# Calculated mean nearest-neighbour distance and band gap for crystals that contain zirconium

The rows hold 10 crystals that contain zirconium. Their mean nearest-neighbour distance and band gap are calculated values, obtained with PBE+D3(BJ)-ATM in the unnamed code.

| crystal | structure | mean nearest-neighbour distance (Å) | band gap (eV) |
|---|---|---|---|
| ZrTiSe2S2 | P3m1 | 2.530 | 0.000 |
| ZrNbO4 | P4/mmm | 2.170 | 0.000 |
| ZrSiO4 | P4/mmm | 2.071 | 0.000 |
| ZrPtS4 | P2/m | 2.453 | 0.610 |
| ZrTiO4 | P4/mmm | 2.129 | 1.396 |
| Ba2ZrSnO6 | P4/mmm | 2.252 | 2.232 |
| ZrSiO4 | P2_1/c | 1.829 | 2.636 |
| ZrSnO3 | R3m | 2.070 | 2.774 |
| Ba2ZrHfO6 | P4/mmm | 2.269 | 3.332 |
| ZrHfO4 | P4/mmm | 2.199 | 3.339 |

No clear link between mean nearest-neighbour distance and band gap appears here. No crystal in the table exceeds ZrTiSe2S2 in mean nearest-neighbour distance, at 2.530 Å. None falls below ZrSiO4 (P2_1/c), at 1.829 Å.